### Computed band gaps of selected crystals of space group R3m that contain selenium

For 14 crystals of space group R3m that contain selenium, the band gaps were computed with LDA, using SIESTA. The results are given in the table. Before these calculations, the structures were relaxed with a different method, PBEsol. Keep in mind that the mean atomic mass is taken from the formula and is not an outcome of the calculations.

```
crystal	band gap (eV)	mean atomic mass (u)
GeSe	0.32	76
GeSnTeSe	0.28	99
TaCu3Se3S	1.59	80
Zn3BeSeS3	2.05	48
Mg4Cd3Se3S4	1.26	57
InAgSeS	0.00	83
ZnPb4Te4Se	0.21	148
SnPb3Se4	0.00	132
Zn3SeS2	1.72	57
ZnSn4Te4Se	0.00	113
TaCu3SeS3	1.77	68
KTiSe2	0.00	61
Zr2HfTiSe8	0.00	87
Zn8TeSe7	0.43	75
```

If we separate out the 6 crystals that contain sulfur, their mean band gap comes to 1.40 eV, against 0.15 eV for the rest. Crystals with a higher mean atomic mass mostly have a smaller band gap, though this is a tendency and not a strict rule. The trend does not hold for GeSnTeSe and KTiSe2. The mean atomic mass is 99 u for GeSnTeSe and 61 u for KTiSe2, while the band gap is 0.28 eV and 0.00 eV respectively, so the band gap of GeSnTeSe is larger. ZnPb4Te4Se and InAgSeS do not follow the tendency either. Although the mean atomic mass of ZnPb4Te4Se is higher (148 u versus 83 u), ZnPb4Te4Se has a band gap that is larger than that of InAgSeS, 0.21 eV versus 0.00 eV. The band gaps here come from LDA, which usually gives smaller values than measurement.